## Crystals that contain magnesium: calculated formation energy, birefringence and volume per atom

For each of 14 crystals that contain magnesium, we calculated the formation energy, birefringence and volume per atom with PBE, using VASP 6.6.1.

| crystal | formation energy (eV/atom) | birefringence, extraordinary less ordinary index | volume per atom (Å³) |
|---|---|---|---|
| MgSiO3 (R-3) | -2.72 | -0.0367 | 9.044 |
| MgTiO3 (R3c) | -2.96 | -0.1329 | 10.486 |
| MgTiO3 (R-3) | -2.98 | -0.3054 | 10.511 |
| MgHfO3 (R3c) | -3.22 | -0.0224 | 11.575 |
| MgGaInO4 (R3m) | -2.01 | -0.0512 | 12.077 |
| MgSc4ZnN4F4 (F-43m) | -2.09 | 0.0000 | 13.294 |
| Mg4ZrN4 (P-43m) | -0.75 | 0.0000 | 13.406 |
| Mg2TiSnO6 (P4mm) | -2.25 | -0.0281 | 13.684 |
| Mg4Al6SO12 (I-43m) | -2.84 | 0.0000 | 13.922 |
| Mg2ZnS3 (P-3m1) | -1.11 | -0.0406 | 17.438 |
| CaMgS2 (R-3m) | -1.77 | 0.0109 | 20.475 |
| Mg2SeS (P-4m2) | -1.33 | 0.0024 | 24.903 |
| MgSe (R3m) | -1.26 | 0.0100 | 26.893 |
| Mg4Te3Se (P-43m) | -0.96 | 0.0000 | 32.417 |

On the whole, the larger the volume per atom, the higher the birefringence. The rule does not hold for every pair. Although Mg2ZnS3 has the larger volume per atom (17.438 Å³, compared with 13.294 Å³ for MgSc4ZnN4F4), its birefringence of -0.0406 is lower than the 0.0000 of MgSc4ZnN4F4. The same kind of exception appears for Mg4Te3Se and CaMgS2. With 32.417 Å³, Mg4Te3Se has a larger volume per atom than CaMgS2, which has 20.475 Å³. Even so, the birefringence of Mg4Te3Se (0.0000) is lower than that of CaMgS2 (0.0109). MgTiO3 (R3c) and MgTiO3 (R-3) have nearly the same volume per atom (10.486 Å³ and 10.511 Å³), but their birefringence differs clearly: -0.1329 against -0.3054. These results say nothing about whether each crystal can be made, and some of them exist only on paper.